# Computed maximum zone-centre phonon frequency without LO shift, Young's modulus and elastic constant C11 of selected crystals of three elements

The maximum zone-centre phonon frequency without LO shift, Young's modulus and elastic constant C11 given here for 18 crystals of three elements are calculated values (MACE-MPA-0, MACE 0.3.16).

```json
[
  {"crystal": "Nb2Co3Ir3", "structure": "P-4m2", "max. phonon at Γ, no LO shift (cm⁻¹)": 219, "Young's modulus (GPa)": 341, "C11 (GPa)": 412},
  {"crystal": "Co8CN", "structure": "Fm-3m", "max. phonon at Γ, no LO shift (cm⁻¹)": 590, "Young's modulus (GPa)": 270, "C11 (GPa)": 390},
  {"crystal": "TaSi5C6", "structure": "P3m1", "max. phonon at Γ, no LO shift (cm⁻¹)": 840, "Young's modulus (GPa)": 300, "C11 (GPa)": 386},
  {"crystal": "ZrTaB2", "structure": "P4/mmm", "max. phonon at Γ, no LO shift (cm⁻¹)": 580, "Young's modulus (GPa)": 328, "C11 (GPa)": 383},
  {"crystal": "Lu2Zr2O7", "structure": "Fd-3m", "max. phonon at Γ, no LO shift (cm⁻¹)": 762, "Young's modulus (GPa)": 222, "C11 (GPa)": 315},
  {"crystal": "Ti2Co3Ag", "structure": "R-3m", "max. phonon at Γ, no LO shift (cm⁻¹)": 336, "Young's modulus (GPa)": 139, "C11 (GPa)": 277},
  {"crystal": "TiAlIr", "structure": "I4mm", "max. phonon at Γ, no LO shift (cm⁻¹)": 323, "Young's modulus (GPa)": 192, "C11 (GPa)": 268},
  {"crystal": "Co2IrSi6", "structure": "P-3m1", "max. phonon at Γ, no LO shift (cm⁻¹)": 377, "Young's modulus (GPa)": 131, "C11 (GPa)": 255},
  {"crystal": "FeCo2Ni", "structure": "P4/mmm", "max. phonon at Γ, no LO shift (cm⁻¹)": 239, "Young's modulus (GPa)": 206, "C11 (GPa)": 241},
  {"crystal": "Cu6RhIr", "structure": "P-6m2", "max. phonon at Γ, no LO shift (cm⁻¹)": 232, "Young's modulus (GPa)": 133, "C11 (GPa)": 228},
  {"crystal": "Al4CuIr", "structure": "P4/mmm", "max. phonon at Γ, no LO shift (cm⁻¹)": 350, "Young's modulus (GPa)": 142, "C11 (GPa)": 220},
  {"crystal": "In2CN", "structure": "R-3m", "max. phonon at Γ, no LO shift (cm⁻¹)": 441, "Young's modulus (GPa)": 126, "C11 (GPa)": 173},
  {"crystal": "In2Ni3Au", "structure": "P6/mmm", "max. phonon at Γ, no LO shift (cm⁻¹)": 222, "Young's modulus (GPa)": 105, "C11 (GPa)": 157},
  {"crystal": "BaBe2P2", "structure": "I4/mmm", "max. phonon at Γ, no LO shift (cm⁻¹)": 565, "Young's modulus (GPa)": 95, "C11 (GPa)": 152},
  {"crystal": "La2Al8Fe", "structure": "P4/mmm", "max. phonon at Γ, no LO shift (cm⁻¹)": 350, "Young's modulus (GPa)": 140, "C11 (GPa)": 148},
  {"crystal": "Ge2SeS", "structure": "R-3m", "max. phonon at Γ, no LO shift (cm⁻¹)": 195, "Young's modulus (GPa)": 84, "C11 (GPa)": 106},
  {"crystal": "Cu5AuI6", "structure": "P3m1", "max. phonon at Γ, no LO shift (cm⁻¹)": 146, "Young's modulus (GPa)": 32, "C11 (GPa)": 52},
  {"crystal": "CaIn2Se4", "structure": "I-42m", "max. phonon at Γ, no LO shift (cm⁻¹)": 199, "Young's modulus (GPa)": 19, "C11 (GPa)": 36}
]
```

Among the listed crystals, the elastic constant C11 is highest for Nb2Co3Ir3 (412 GPa) and lowest for CaIn2Se4 (36 GPa). Crystals with a higher elastic constant C11 tend to have a higher Young's modulus, although not without exception. Ti2Co3Ag and FeCo2Ni do not follow this trend. Ti2Co3Ag has the higher elastic constant C11 (277 GPa against 241 GPa), but its Young's modulus is lower (139 GPa against 206 GPa).